Below are 6 point defects in crystals that contain tellurium with their defect formation energy, gap between filled and empty levels and maximum shift of a host atom. Each value was calculated in Quantum ESPRESSO with PBEsol.

```
crystal    crystal structure                                      defect  defect formation energy (eV)  gap between filled and empty levels (eV)  max. shift of a host atom (Å)
PbTe               rock salt           Cu interstitial, cell of 33 atoms                           0.8                                      0.00                            0.2
K2Ag2TeSe               P4mm           Ag interstitial, cell of 25 atoms                           1.7                                      0.00                            0.9
InTe                       –         In vacancy, sheet, cell of 35 atoms                           1.4                                      0.00                            1.3
MgMnTe2                 P3m1  Te vacancy (site 6 of 6), cell of 35 atoms                           3.6                                      0.19                            0.8
Cd5Te4Se                 R3m  Te vacancy (site 3 of 4), cell of 29 atoms                           2.5                                      0.48                            0.9
Zn2TeS                   R3m                Te vacancy, cell of 27 atoms                           1.8                                      0.93                            0.8
```

Crystals with a higher defect formation energy mostly have a larger gap between filled and empty levels as well. There are exceptions. The Te vacancy in MgMnTe2 is an exception. Its defect formation energy is higher than that of the Te vacancy in Zn2TeS (3.6 eV against 1.8 eV). Yet its gap between filled and empty levels is smaller: 0.19 eV against 0.93 eV. All defects carry no charge. Atoms are exchanged with the pure elements when computing the energies.